### Computed electronic permittivity, band gap and volume per atom for crystals that contain arsenic

The electronic permittivity, band gap and volume per atom shown here for 6 crystals that contain arsenic were not measured but calculated, with PBEsol as implemented in the unnamed code. The mean atomic mass required no calculation of the crystal and was obtained from the formula alone.

| crystal | electronic relative permittivity | band gap (eV) | mean atomic mass (u) | volume per atom (Å³) |
|---|---|---|---|---|
| Cs2Ca2SbAs (P4mm) | 6.38 | 1.64 | 90.4 | 38.7 |
| As2O3 (P-3m1) | 11.15 | 0.76 | 39.6 | 11.4 |
| Al3As2P (P3m1) | 9.08 | 1.27 | 43.6 | 22.0 |
| Al5AsP4 (I-4) | 8.54 | 1.42 | 33.4 | 20.9 |
| Al2Ga4As3P3 (P1) | 10.81 | 1.29 | 54.2 | 21.4 |
| SrBiAsO6 (P312) | 4.22 | 1.71 | 51.9 | 14.2 |

Crystals with a higher electronic permittivity generally had a smaller band gap. This did not hold for Al2Ga4As3P3 and Al3As2P. The electronic permittivity of Al2Ga4As3P3, 10.81, exceeded that of Al3As2P, 9.08, but the band gap of Al2Ga4As3P3 was larger, at 1.29 eV against 1.27 eV. Of the crystals in the table, SrBiAsO6 had the largest band gap, at 1.71 eV, and As2O3 the smallest, at 0.76 eV.